**Change in volume per atom and distance to the site's neighbours for a set of point defects in crystals that contain hafnium**

The table lists the change in volume per atom and distance to the site's neighbours of 8 point defects in crystals that contain hafnium. All values were calculated with PBE in the unnamed code.

| crystal | crystal structure | defect | change in volume (%) | mean distance to neighbours (Å) |
|---|---|---|---|---|
| HfSiO4 | I4_1/amd | Sb-doped, cell of 48 atoms | 3.0 | 1.9587 |
| Hf3InN4 | Pm-3m | C-doped, cell of 32 atoms | 0.5 | 2.2719 |
| HfTiCN | R3m | Na-doped, cell of 28 atoms | -0.1 | 2.3502 |
| Hf2TaNbC4 | C2/m | 12.5% Y | 1.3 | 2.3901 |
| HfNb3C2N2 | P-6m2 | S-doped, cell of 32 atoms | 3.0 | 2.4214 |
| HfGe2Sn | R3m | 7.14% As | -0.3 | 2.6841 |
| BaSrHfTiO6 | F-43m | La-doped, cell of 40 atoms | -0.6 | 2.7944 |
| Sr2HfRuO6 | C2/m | Ag-doped, cell of 40 atoms | -0.7 | 2.9078 |

The distance to the site's neighbours of Hf2TaNbC4 with 12.5% Y (2.3901 Å) is close to that of S-doped HfNb3C2N2 (2.4214 Å). The change in volume per atom, however, is 1.3 % for Hf2TaNbC4 with 12.5% Y and 3.0 % for S-doped HfNb3C2N2. Where the distance to the site's neighbours is larger, the change in volume per atom is usually smaller. Compare S-doped HfNb3C2N2 and C-doped Hf3InN4. The distance to the site's neighbours is 2.4214 Å for S-doped HfNb3C2N2 and 2.2719 Å for C-doped Hf3InN4. The change in volume per atom of S-doped HfNb3C2N2, 3.0 %, is nevertheless larger than that of C-doped Hf3InN4, 0.5 %.